## Crystals that contain oxygen: calculated effective electron mass and band gap

Using GPAW at the LDA level, the effective electron mass and band gap were computed for 15 crystals that contain oxygen, and the table below reports them. Structural relaxation was carried out earlier with r2SCAN, and the relaxed structures served as input for these calculations. While the other values are calculated, the mean atomic mass is simply obtained from the chemical formula.

| crystal | structure | electron mass (mₑ) | band gap (eV) | mean atomic mass (u) |
|---|---|---|---|---|
| Li2TiTeO6 | R3 | 1.010 | 2.408 | 28.53 |
| Li2ZrTeO6 | R3 | 0.810 | 3.036 | 32.87 |
| Li2HfTeO6 | R3 | 0.807 | 3.216 | 41.60 |
| NaTi2BiO6 | P4/mmm | 0.672 | 1.914 | 42.37 |
| SrTi2PbO6 | P4/mmm | 0.610 | 1.853 | 48.65 |
| Si3CO8 | P3m1 | 0.608 | 5.112 | 18.69 |
| CaCdBi4O12 | Pm | 0.585 | 0.337 | 65.58 |
| Sr2ScNbO6 | Fm-3m | 0.573 | 2.707 | 40.91 |
| HgSO4 | F-43m | 0.471 | 1.753 | 49.44 |
| Ba2CdO3 | Pnma | 0.342 | 1.800 | 72.51 |
| ScGa2InO6 | P-3m1 | 0.298 | 2.138 | 39.52 |
| HfZn2SnO6 | R3 | 0.293 | 2.660 | 52.40 |
| SnSiO4 | P-42_1m | 0.290 | 2.068 | 35.13 |
| AlGa3O6 | R3 | 0.277 | 3.437 | 33.21 |
| Ga4CO4 | Cmc2_1 | 0.267 | 2.764 | 39.43 |

- The largest effective electron mass in this set belongs to Li2TiTeO6 (1.010 mₑ), and the smallest effective electron mass belongs to Ga4CO4 (0.267 mₑ).
- Within this set of crystals, the effective electron mass does not depend on the mean atomic mass in any evident manner.
- The effective electron mass drops steadily through the series Li2TiTeO6 1.010 mₑ, Li2ZrTeO6 0.810 mₑ, Li2HfTeO6 0.807 mₑ, where one element is replaced by the next one down its group.
- A mean effective electron mass of 0.876 mₑ is found for the 3 crystals that contain lithium, and one of 0.441 mₑ for the remaining crystals.
- With mean atomic mass values of 32.87 u and 33.21 u, Li2ZrTeO6 and AlGa3O6 are close in this respect, but their effective electron mass values of 0.810 mₑ and 0.277 mₑ set them clearly apart.

Some of these crystals exist only on paper, and calculations like these cannot show whether all of them can be made.